We calculated the volume per atom, density and band gap of 9 crystals of four elements with HISS+SOC, using the unnamed plane-wave code, and collected the results in this table. No calculation is needed for the mean atomic mass, since the formula fixes it.

```
crystal        structure  volume per atom (Å³)  density (g/cm³)  band gap (eV)  mean atomic mass (u)
GeSn2Te3Se            Cm                  30.1            6.086          0.000                 110.3
Ga4GeSb2Te         I-42m                  27.3            5.498          0.911                  90.3
Li2TaNbSe6            R3                  21.9            5.761          1.282                  76.2
ZnCu2GeSe4         I-42m                  21.8            5.537          1.318                  72.6
HfTi2WSi4             Pm                  14.7            8.056          0.000                  71.3
Al5Ga3Sb4As4          Cm                  26.2            4.484          0.811                  70.7
ZrHfTi2Si4            Pm                  15.7            6.305          0.000                  59.7
HfTi2NiSi4            Pm                  15.0            6.147          0.000                  55.7
LiGaSeS       I2_12_12_1                  21.3            3.660          4.189                  46.9
```

The 3 crystals that contain gallium have a mean band gap of 1.970 eV, the others one of 0.433 eV. The density and the band gap mostly move in opposite directions, so a higher density usually means a smaller band gap. Not every pair fits. The density of Li2TaNbSe6 is higher than that of Al5Ga3Sb4As4 (5.761 g/cm³ against 4.484 g/cm³), and still the band gap of Li2TaNbSe6 is larger (1.282 eV against 0.811 eV).